# Crystals that contain nitrogen: elastic constant C33, shear modulus and Poisson's ratio

The table below lists the elastic constant C33, shear modulus and Poisson's ratio of 16 crystals that contain nitrogen. All values were calculated with PBEsol in the unnamed plane-wave code.

```
crystal    structure  C33 (GPa)  shear modulus (GPa)  Poisson's ratio
TiNb4CN4        P3m1      799.8                  187           0.2503
Nb4Ru2CN       P-3m1      463.5                   90           0.3464
TaMoN2      P6_3/mmc      832.2                  263           0.2108
ZrTi2TaN4       P4mm      601.0                  168           0.2613
ZrHfNbN3        P3m1      451.7                  167           0.2591
Ta3NbN2         P3m1      451.9                  129           0.2982
AlIn3N4          R3m      292.9                   60           0.3208
ZrVN2          P-3m1      586.0                  166           0.2431
Zr2TiMoN4       P3m1      636.9                  142           0.2769
ZrWN2          P-3m1      728.1                  185           0.2560
Ta2RuN3        P-62m      754.6                  100           0.3644
Zr2HfNbN4      P-6m2      552.4                  162           0.2608
Al2GaB3N6       P3m1      664.2                  140           0.2655
Ga2SbAsN2       P3m1      153.4                   35           0.3276
HfTi2NbN4      P-6m2      610.8                  162           0.2690
Ti6NO          P-31c      334.3                   94           0.2574
```

Crystals with a higher shear modulus mostly have a lower Poisson's ratio, though this is a tendency and not a strict rule. Compare HfTi2NbN4 with Ti6NO. Although HfTi2NbN4 has the higher shear modulus (162 GPa versus 94 GPa), its Poisson's ratio of 0.2690 is higher than the 0.2574 of Ti6NO. Ta2RuN3 and AlIn3N4 do not follow the tendency either. Although the shear modulus of Ta2RuN3 is higher (100 GPa versus 60 GPa), Ta2RuN3 has a Poisson's ratio that is higher than that of AlIn3N4, 0.3644 versus 0.3208. The shear modulus ranges from 35 GPa for Ga2SbAsN2 to 263 GPa for TaMoN2.

These results do not establish that every crystal listed can be made. Some exist only as computed structures.